### Computed density of states near the Fermi level, lattice parameter a and formation energy for crystals of space group I-4m2 that contain ruthenium

Calculated density of states near the Fermi level, lattice parameter a and formation energy (method PBE, code VASP 6.6.1) are tabulated for 7 crystals of space group I-4m2 that contain ruthenium. The mean atomic mass follows directly from the composition and is not a calculated quantity.

```
crystal    DOS within 0.2 eV of the Fermi level (states/eV per atom)   a (Å)  mean atomic mass (u)  formation energy (eV/atom)
NbAlAgRu                                                         1.0  3.8328                 82.21                       0.004
TiAlAgRu                                                         0.7  3.7762                 70.95                      −0.264
TiPtRuSi2                                                        0.5  3.9451                 80.04                      −0.628
HfNiRuSi2                                                        0.5  3.8243                 78.88                      −0.721
HfPtRuSi2                                                        0.4  3.9685                106.16                      −0.778
ErNiRuSi2                                                        1.1  3.9689                 76.64                      −0.827
ZrPtRuSi2                                                        0.4  3.9762                 88.71                      −0.860
```

- In the table, TiAlAgRu has the smallest lattice parameter a, 3.7762 Å, and ZrPtRuSi2 the largest, 3.9762 Å.
- A larger lattice parameter a mostly goes with a lower formation energy.
- NbAlAgRu has a larger lattice parameter a than TiAlAgRu, 3.8328 Å against 3.7762 Å, but a higher formation energy, 0.004 eV/atom against −0.264 eV/atom. This runs against the trend.
- Averaged over the 3 crystals that contain platinum, the lattice parameter a is 3.9633 Å, against 3.8506 Å for the rest.